# Calculated formation energy and effective electron mass of crystals that contain magnesium

For 9 crystals that contain magnesium, the table gives the formation energy and effective electron mass as calculated with vdW-DF-cx. The calculations were run in SIESTA 5.4.2.

```
crystal             formation energy (eV/atom)  electron mass (mₑ)
Mg5SeS4 (R3m)                           -1.546               0.244
MgZn4Se2S3 (R3m)                        -0.870               0.152
MgZn3Te4 (P3m1)                         -0.406               0.097
MgGa2GeN4 (I-4)                         -0.766               0.177
MgZnSe2 (R-3m)                          -0.904               0.219
Mg2ZnCdS4 (Cm)                          -1.148               0.189
MgZn3S4 (P3m1)                          -0.999               0.178
Mg3Zn2CdSe6 (P3m1)                      -0.927               0.140
MgZn3Se4 (P3m1)                         -0.770               0.113
```

In this table, a higher formation energy mostly goes along with a smaller effective electron mass. This does not hold for MgGa2GeN4 and Mg3Zn2CdSe6. Although MgGa2GeN4 has the higher formation energy of the two (-0.766 eV/atom against -0.927 eV/atom), its effective electron mass is larger, at 0.177 mₑ against 0.140 mₑ.